A table of Fermi velocity and density of states near the Fermi level for crystals of four elements

Below you will find 16 crystals of four elements. Their Fermi velocity and density of states near the Fermi level were calculated with revTPSS, and VASP 6.6.1 was the program used. These calculations start from structures that had already been relaxed with PBEsol. Only the mean atomic mass is not calculated here. It is simply derived from the formula of each crystal.

```
crystal	structure	mean Fermi velocity (×10⁵ m/s)	mean atomic mass (u)	DOS within 0.2 eV of the Fermi level (states/eV per atom)
TiNbCN	R3m	6.51	41.70	0.33
NbCrCN	R3m	4.62	42.73	0.26
ZrNbCN	R3m	6.86	52.54	0.32
MnFeCoNi	Pmmm	2.78	57.10	1.23
MnCdCoSi	P4mm	4.35	63.59	0.38
FeCoNiPd	Pmmm	4.11	69.97	0.51
TiAlAgRu	I-4m2	3.46	70.95	0.66
MnNiRhGe	F-43m	3.66	72.29	0.77
AlInSbP	Pmm2	9.48	73.63	0.36
HfNbCN	R3m	6.95	74.35	0.32
ZrTaCN	R3m	7.71	74.55	0.29
MnInNiPd	F-43m	5.88	83.72	0.56
FeCoAuPd	Pmmm	3.36	104.54	0.76
AlAgPtRu	F-43m	3.48	107.75	0.91
PdPtSbP	P3m1	6.07	113.56	0.47
PdPtPbSb	P3m1	7.63	157.62	0.45
```

Looking down the column, AlInSbP has the highest Fermi velocity in the table (9.48 ×10⁵ m/s), while MnFeCoNi has the lowest (2.78 ×10⁵ m/s). Next, compare density of states near the Fermi level and Fermi velocity. In this table, a higher density of states near the Fermi level usually goes along with a lower Fermi velocity. Not every pair follows it. Compare PdPtPbSb and NbCrCN: the density of states near the Fermi level of PdPtPbSb is 0.45 states/eV per atom, that of NbCrCN is 0.26 states/eV per atom, but for the Fermi velocity we find 7.63 ×10⁵ m/s for PdPtPbSb and 4.62 ×10⁵ m/s for NbCrCN, so the Fermi velocity of PdPtPbSb is higher.